Crystals of three elements and their calculated density and maximum zone-centre phonon frequency without LO shift

The density and maximum zone-centre phonon frequency without LO shift of the 18 crystals of three elements in the following table are calculated values, obtained with PET-OMAD-S as implemented in UPET 0.3.1. The mean atomic mass needs no calculation of the crystal and is obtained from the formula alone.

| crystal | mean atomic mass (u) | density (g/cm³) | max. phonon at Γ, no LO shift (cm⁻¹) |
|---|---|---|---|
| Mo2Si5C7 (R3m) | 29.74 | 4.5 | 864.5 |
| RbKH2 (R-3m) | 31.65 | 2.2 | 655.6 |
| K4ZnP2 (R-3m) | 40.53 | 2.0 | 416.0 |
| AlGa2P3 (Cc) | 43.23 | 3.5 | 428.1 |
| CaZn3S4 (P3m1) | 45.56 | 3.5 | 375.9 |
| CdSiP2 (I-42d) | 50.61 | 4.0 | 472.0 |
| ZrSi3Ge4 (P3m1) | 58.25 | 4.2 | 380.5 |
| Sn4Se3S5 (Cm) | 72.67 | 5.0 | 302.3 |
| AlInSe2 (I4/mcm) | 74.94 | 5.2 | 233.7 |
| TaVN (P3m1) | 81.97 | 11.6 | 602.6 |
| Cu5AuSn2 (Amm2) | 94.02 | 10.6 | 209.2 |
| InAgSe2 (R-3m) | 95.16 | 7.3 | 158.0 |
| Y3PbC (Pm-3m) | 97.19 | 7.0 | 389.3 |
| TiNb2Re (P2/m) | 104.97 | 10.8 | 240.9 |
| TaGe2Pb (P-4m2) | 133.35 | 7.8 | 263.9 |
| TiPt6Si2 (P-62m) | 141.61 | 16.0 | 346.1 |
| Cd3Pt3Sn2 (Pm) | 144.99 | 12.7 | 187.6 |
| Hg5Te3S2 (I4/mmm) | 144.99 | 9.8 | 200.4 |

The maximum zone-centre phonon frequency without LO shift is highest for Mo2Si5C7, at 864.5 cm⁻¹, and lowest for InAgSe2, at 158.0 cm⁻¹. There is a general tendency for the mean atomic mass to be lower in crystals whose maximum zone-centre phonon frequency without LO shift is higher. TaVN and CaZn3S4 go against this: TaVN has the higher maximum zone-centre phonon frequency without LO shift of the two (602.6 cm⁻¹ against 375.9 cm⁻¹), yet its mean atomic mass is higher (81.97 u against 45.56 u).